Crystals that contain aluminium: band gaps

The following 11 crystals that contain aluminium are listed with their band gaps, as calculated with HSE06 in the unnamed program. The crystal structures had been relaxed with PBE before these calculations. Mean atomic masses are given for reference. They follow from the chemical formulas and are not results of the calculations.

| crystal | structure | band gap (eV) | mean atomic mass (u) |
|---|---|---|---|
| Al2GaTe2S2 | Pm | 0.9 | 63 |
| AlCuS2 | I-42d | 3.0 | 39 |
| AlCuO2 | R-3m | 3.3 | 31 |
| AlBSb2 | P-4m2 | 0.5 | 70 |
| AlBO3 | R-3c | 7.8 | 17 |
| La2ScAlO6 | P-6m2 | 4.9 | 45 |
| AlGaIn2O6 | P-6m2 | 3.2 | 42 |
| Al4SbAs2P | Cm | 1.6 | 51 |
| Al2AsP | R3m | 2.0 | 40 |
| ScAl2BiO6 | R32 | 3.6 | 40 |
| AlIn2N3 | P6_3mc | 1.4 | 50 |

The band gap ranges from 0.5 eV for AlBSb2 to 7.8 eV for AlBO3. On the whole, the crystals whose mean atomic mass is higher are those whose band gap is smaller.

One counterexample is La2ScAlO6, whose mean atomic mass of 45 u is higher than that of AlCuS2 (39 u), although its band gap, 4.9 eV, is larger than the 3.0 eV of AlCuS2. On average, the band gap is 4.6 eV for the 5 crystals that contain oxygen and 1.6 eV for the rest. Some of the crystals considered here exist only on paper, and calculations like these do not show whether all of them can be made.